## Calculated values: change in volume per atom and distance to the site's neighbours of point defects in crystals that contain gallium

Listed here are the change in volume per atom and distance to the site's neighbours of 7 point defects in crystals that contain gallium. Each value was computed with PBE+D3(BJ) in GPAW.

```
crystal	crystal structure	defect	change in volume (%)	mean distance to neighbours (Å)
Ga4SeS3	P3m1	C-doped, cell of 32 atoms	-2.4	1.977
GaS	P6_3/mmc	As-doped, cell of 32 atoms	0.2	2.398
GaInSeS	P-6m2	Ge-doped, cell of 32 atoms	0.5	2.543
Ga2TeSe	P3m1	Zn-doped, cell of 32 atoms	-1.3	2.560
Ga3InSe4	P3m1	Bi-doped, cell of 32 atoms	1.2	2.683
GaInSe2	R3m	14.3% Pb, +2% biaxial strain in the (0001) plane	1.4	2.872
GaSbTe3	R3m	25% Pb	3.3	3.087
```

Crystals with a larger distance to the site's neighbours mostly have a larger change in volume per atom too. Zn-doped Ga2TeSe and As-doped GaS go against this. The distance to the site's neighbours of Zn-doped Ga2TeSe is larger, 2.560 Å against 2.398 Å. Yet its change in volume per atom is smaller, -1.3 % against 0.2 %. At 3.3 %, the change in volume per atom of GaSbTe3 with 25% Pb is the largest here. The change in volume per atom of C-doped Ga4SeS3, -2.4 %, is the smallest. The table can be split by whether the crystals contain sulfur. The 3 that do have a mean change in volume per atom of -0.6 %. The others have a mean of 1.1 %.